Computed change in volume per atom and distance to the site's neighbours of selected point defects in crystals that contain aluminium

Listed below are 11 point defects in crystals that contain aluminium together with their change in volume per atom and distance to the site's neighbours. All values were obtained from PBEsol calculations performed in Quantum ESPRESSO.

| crystal | crystal structure | defect | change in volume (%) | mean distance to neighbours (Å) |
|---|---|---|---|---|
| Al3P2N | C222 | Si-doped, cell of 24 atoms | 6.274 | 2.43 |
| Ti2AlCu | Cmmm | 25% Zr | 5.179 | 2.80 |
| ScAl2InN4 | I-4 | 25% Cd, −1% biaxial strain in the (001) plane | 4.960 | 2.19 |
| Al2Ga3N5 | Cm | 20% O | 4.109 | 2.07 |
| AlGaInAs3 | P3m1 | Hg-doped, cell of 24 atoms | 1.336 | 2.61 |
| Al3Ga2In3N8 | P3m1 | Cd-doped, cell of 48 atoms | 1.146 | 2.21 |
| Sc3AlN4 | Cmmm | C-doped, cell of 32 atoms | 0.706 | 2.21 |
| AlBP2 | P-4m2 | Hg-doped, cell of 32 atoms | 0.468 | 2.44 |
| AlIn5N6 | P3m1 | C-doped, cell of 36 atoms | 0.375 | 2.14 |
| AlPt | P2_13 | Zn-doped, cell of 32 atoms | -0.004 | 2.64 |
| Zr2AlN | P6_3/mmc | 25% Hf | -1.034 | 2.21 |

No systematic connection between the distance to the site's neighbours and the change in volume per atom is apparent in these data. A similar distance to the site's neighbours does not imply a similar change in volume per atom: ScAl2InN4 with 25% Cd (2.19 Å, 4.960 %) and C-doped Sc3AlN4 (2.21 Å, 0.706 %) are an example.